This table gives calculated density of states near the Fermi level and mean nearest-neighbour distance for 9 crystals of space group I4/mmm. The method is PBE, and the calculations were done in Quantum ESPRESSO.

| crystal | DOS within 0.2 eV of the Fermi level (states/eV per atom) | mean nearest-neighbour distance (Å) |
|---|---|---|
| Co2NiSi6 | 0.255 | 2.314 |
| Co2PdSi6 | 0.282 | 2.332 |
| Co2PtSi6 | 0.287 | 2.336 |
| CoPd2Si6 | 0.247 | 2.414 |
| LaCo2Si2 | 0.752 | 2.463 |
| LaNi2P2 | 0.393 | 2.470 |
| Co3Cu | 1.249 | 2.506 |
| SrCo2As2 | 0.682 | 2.523 |
| YOs2Si2 | 0.589 | 2.557 |

The mean nearest-neighbour distance mostly follows the density of states near the Fermi level. A higher density of states near the Fermi level usually comes with a larger mean nearest-neighbour distance. Compare Co2PdSi6 with CoPd2Si6. With 0.282 states/eV per atom against 0.247 states/eV per atom, Co2PdSi6 has the higher density of states near the Fermi level. Its mean nearest-neighbour distance, however, is smaller, at 2.332 Å against 2.414 Å.